Crystals that contain sodium and their band gap and effective electron mass

This section reports the band gap and effective electron mass of 10 crystals that contain sodium. The values were computed at the PBEsol+D3(BJ) level using GPAW 26.7.0. Structural relaxation preceded these calculations and was done with PBEsol. Such calculations do not establish that the crystals can be made. Some of them have been described only on paper.

| crystal | structure | band gap (eV) | electron mass (mₑ) |
|---|---|---|---|
| NaLiMg2F6 | Amm2 | 6.918 | 0.57 |
| NaLiGeTeO6 | R3 | 3.116 | 0.48 |
| RbNaLi2O2 | Pmn2_1 | 1.635 | 0.45 |
| NaN3 | C2/m | 3.897 | 1.08 |
| NaLaMg4Bi4 | P2/m | 0.485 | 0.20 |
| NaLiH4N2 | Fdd2 | 2.194 | 0.45 |
| NaLaMg4Sb4 | P2/m | 0.516 | 0.31 |
| NaNO3 | R-3c | 3.034 | 2.41 |
| NaLiS2 | P6_3/mmc | 1.235 | 0.85 |
| NaLaMg4As4 | P2/m | 0.834 | 0.37 |

The effective electron mass ranges from 0.20 mₑ for NaLaMg4Bi4 to 2.41 mₑ for NaNO3. The table shows a tendency for the band gap to grow as the effective electron mass grows.

The tendency does not hold for NaNO3 and NaLiMg2F6. Of the two, NaNO3 has the larger effective electron mass, at 2.41 mₑ compared with 0.57 mₑ. Its band gap, however, is smaller: 3.034 eV compared with 6.918 eV. A mean effective electron mass of 1.31 mₑ is found for the 3 crystals that contain nitrogen. The rest of the table gives a mean of 0.46 mₑ. In the sequence NaLaMg4As4 0.37 mₑ, NaLaMg4Sb4 0.31 mₑ, NaLaMg4Bi4 0.20 mₑ, each replacement down the group lowers the effective electron mass.